The following table gives the shear modulus, mean nearest-neighbour distance, transverse speed of sound and maximum zone-centre phonon frequency without LO shift for 14 crystals of two elements. Every entry is the result of a PET-OMat-S calculation performed with UPET 0.3.1.

```
crystal             shear modulus (GPa)  mean nearest-neighbour distance (Å)  transverse speed of sound (km/s)  max. phonon at Γ, no LO shift (cm⁻¹)
Rb2Bi3 (Fmmm)                         6                                 3.43                              1.03                                   113
Hf2Pd (I4/mmm)                       43                                 2.89                              1.81                                   163
TaPd3 (Cu3Au type)                   39                                 2.81                              1.72                                   191
CrW7 (C2/m)                         134                                 2.72                              2.75                                   248
AgW3 (Immm)                          74                                 2.70                              2.11                                   213
Mn2Ir7 (P-31m)                      169                                 2.66                              2.98                                   247
Ta6Al7 (R-3m)                        85                                 2.65                              2.92                                   509
ZnRh (CsCl type)                     69                                 2.62                              2.60                                   216
Cu7Ge (Fm-3m)                        41                                 2.59                              2.17                                   235
CoRh (P3m1)                         111                                 2.52                              3.23                                   267
Co6Ag (P-3m1)                        68                                 2.46                              2.72                                   288
V2Se5 (Pbam)                         26                                 2.39                              2.28                                   302
Co5Mo3 (R32)                         62                                 2.37                              2.53                                   309
BP (zinc blende)                    149                                 1.97                              7.11                                   798
```

The highest shear modulus in the table belongs to Mn2Ir7 and the lowest to Rb2Bi3. On the whole, crystals with a higher transverse speed of sound also have a higher shear modulus, although the rule is not without exceptions. Consider V2Se5 and Hf2Pd. The transverse speed of sound is 2.28 km/s for V2Se5 and 1.81 km/s for Hf2Pd, so V2Se5 has the higher transverse speed of sound. Its shear modulus, however, is lower: 26 GPa, as against 43 GPa.